The table lists the volume per atom and density of states near the Fermi level of 8 crystals that contain lead, calculated with WC in Quantum ESPRESSO.

| crystal | volume per atom (Å³) | DOS within 0.2 eV of the Fermi level (states/eV per atom) |
|---|---|---|
| ZrNbPb2O6 (P4/mmm) | 13.755 | 0.33 |
| RhPb (NiAs type) | 20.334 | 0.39 |
| PtPb (NiAs type) | 21.991 | 0.49 |
| Sc3PbC (Pm-3m) | 18.357 | 0.50 |
| IrPb (NiAs type) | 20.794 | 0.51 |
| PdPb (NiAs type) | 21.590 | 0.52 |
| YPb3 (Cu3Au type) | 27.774 | 0.59 |
| SnPb (CsCl type) | 28.051 | 0.60 |

Where the density of states near the Fermi level was higher, the volume per atom was usually larger too. An exception appeared between IrPb and PtPb. The density of states near the Fermi level was 0.51 states/eV per atom for IrPb and 0.49 states/eV per atom for PtPb, but the volume per atom was 20.794 Å³ and 21.991 Å³, so the volume per atom of IrPb was smaller. Of all entries, SnPb gave the largest volume per atom (28.051 Å³) and ZrNbPb2O6 the smallest (13.755 Å³).